# Calculated elastic constant C11, lattice parameter c and elastic constant C44 of crystals of space group P312 that contain tellurium

This table gives elastic constant C11, lattice parameter c and elastic constant C44 for 6 crystals of space group P312 that contain tellurium. The values are not measured. They were calculated with SevenNet-l3i5, using SevenNet 0.13.0.

```json
[
  {"crystal": "Mn3ZnCd2Te6", "C11 (GPa)": 60.6, "c (Å)": 6.7039, "C44 (GPa)": 6},
  {"crystal": "MnZnTe2", "C11 (GPa)": 63.9, "c (Å)": 6.5226, "C44 (GPa)": 7},
  {"crystal": "Mn3Zn2CdTe6", "C11 (GPa)": 64.8, "c (Å)": 6.6099, "C44 (GPa)": 8},
  {"crystal": "MnCdTe2", "C11 (GPa)": 65.7, "c (Å)": 6.7837, "C44 (GPa)": 7},
  {"crystal": "SrMnTeO6", "C11 (GPa)": 194.3, "c (Å)": 5.4809, "C44 (GPa)": 34},
  {"crystal": "GaBiTeO6", "C11 (GPa)": 236.0, "c (Å)": 5.0433, "C44 (GPa)": 62}
]
```

Among these crystals, the lattice parameter c ranges from 5.0433 Å for GaBiTeO6 to 6.7837 Å for MnCdTe2. The table shows a tendency for the elastic constant C44 to decrease as the lattice parameter c increases. Some crystals do not fit this tendency. Compare Mn3Zn2CdTe6 and MnZnTe2. Mn3Zn2CdTe6 has the larger lattice parameter c, 6.6099 Å against 6.5226 Å. Its elastic constant C44, however, is higher: 8 GPa against 7 GPa. Split the table in two groups. The 3 crystals that contain cadmium have a mean lattice parameter c of 6.6992 Å, and all others have a mean of 5.6823 Å.